## Calculated band gaps for crystals that contain oxygen

Calculations with PBE+D3 in SIESTA 5.4.2 provide the band gaps of 7 crystals that contain oxygen, which are given in the table below. The geometries entering these calculations come from an earlier relaxation with PBE+D3(BJ). The mean atomic mass follows from the formula and is therefore not a calculated result.

| crystal | structure | band gap (eV) | mean atomic mass (u) |
|---|---|---|---|
| AlH3O3 | P2_1/c | 5.6 | 11.1 |
| MgSn2O3 | C2/m | 0.7 | 51.6 |
| MgSn3O4 | Cm | 1.1 | 55.6 |
| SiPbO3 | Cmcm | 0.7 | 56.7 |
| PbGeO3 | Cmcm | 1.6 | 65.6 |
| Bi2SeO5 | Aem2 | 2.7 | 72.1 |
| SnPbO3 | Cmcm | 1.8 | 74.8 |

Knowing the mean atomic mass of a crystal in this table does not allow a reliable estimate of its band gap. A mean band gap of 1.2 eV is found for the 3 crystals that contain tin, compared with 2.6 eV for the rest.